# Crystals of space group I-42d: band gap, density and volume per atom

For 7 crystals of space group I-42d, the table gives the band gap, density and volume per atom. The calculations used r2SCAN+SOC as implemented in the unnamed code.

```
crystal,band gap (eV),density (g/cm³),volume per atom (Å³)
InCuSe2,0.0,5.7,24.6
InCuTe2,0.2,5.9,30.3
InAgSe2,0.4,5.6,28.1
ZnSiAs2,1.4,4.7,21.5
ZnSiP2,1.6,3.4,18.9
ScAgSe2,1.9,4.7,27.6
MgSiN2,4.0,3.2,10.6
```

Crystals with a higher density mostly have a larger volume per atom as well. The tendency does not hold for InCuSe2 and InAgSe2. Although the density of InCuSe2 is higher (5.7 g/cm³ against 5.6 g/cm³), its volume per atom is smaller (24.6 Å³ against 28.1 Å³). Two quantities set the density: the mean atomic mass and the volume per atom. Their ratio, in u per Å³, times 1.6605 gives the density in g/cm³. The volume per atom ranges from 10.6 Å³ for MgSiN2 to 30.3 Å³ for InCuTe2.